The following table gives 6 crystals of space group Cm together with their minimum direct gaps, as obtained from mBJ calculations run in VASP. The structures themselves come from an earlier relaxation with r2SCAN+D3(BJ), not from the method used for the properties. The mean atomic mass, by contrast, is not a result of the calculations. It can be found from the formula.

```
crystal	mean atomic mass (u)	minimum direct gap (eV)
AlB7N8	13.4	3.79
AlB2PN2	17.9	1.94
Al8Te2Se3S3	50.3	1.90
Ga8Te2Se3S3	71.6	1.84
BiSbS3	85.4	1.11
In8Te2Se3S3	94.2	1.25
```

As a rule, though not without exceptions, the crystals whose minimum direct gap is larger have a lower mean atomic mass. In8Te2Se3S3 and BiSbS3 are an example that does not fit. Although the minimum direct gap of In8Te2Se3S3 is larger (1.25 eV, versus 1.11 eV for BiSbS3), its mean atomic mass is higher (94.2 u, versus 85.4 u).

A word of caution: calculations like these say nothing about whether every crystal here can be made, and some of them are known only on paper.